**Table of density, band gap and volume per atom for crystals that contain lead**

For 7 crystals that contain lead, the density, band gap and volume per atom below were calculated with LDA+U in the unnamed code. Unlike the other columns, the mean atomic mass follows directly from the formula.

| crystal | density (g/cm³) | band gap (eV) | volume per atom (Å³) | mean atomic mass (u) |
|---|---|---|---|---|
| Ba2TiPbO6 (Amm2) | 7.47 | 0.74 | 13.900 | 63 |
| KPb2BiO6 (I-42m) | 8.84 | 1.04 | 14.245 | 76 |
| HfTiPb2O6 (P4mm) | 9.49 | 2.06 | 12.895 | 74 |
| ZrHfTi2Pb4O12 (I4mm) | 8.88 | 2.08 | 12.965 | 69 |
| ZrTiPb2O6 (P4mm) | 8.27 | 2.10 | 13.034 | 65 |
| HfTiPb2O6 (P4/mmm) | 9.63 | 2.28 | 12.699 | 74 |
| SrHfTiPbO6 (Pmmm) | 8.13 | 2.60 | 12.601 | 62 |

Where the band gap is larger, the volume per atom is mostly smaller. One exception: ZrTiPb2O6 has a larger band gap than HfTiPb2O6 (P4mm) (2.10 eV against 2.06 eV), while its volume per atom is larger (13.034 Å³ against 12.895 Å³). The largest volume per atom belongs to KPb2BiO6, the smallest to SrHfTiPbO6. The 4 crystals that contain hafnium have a mean volume per atom of 12.790 Å³, the others one of 13.726 Å³.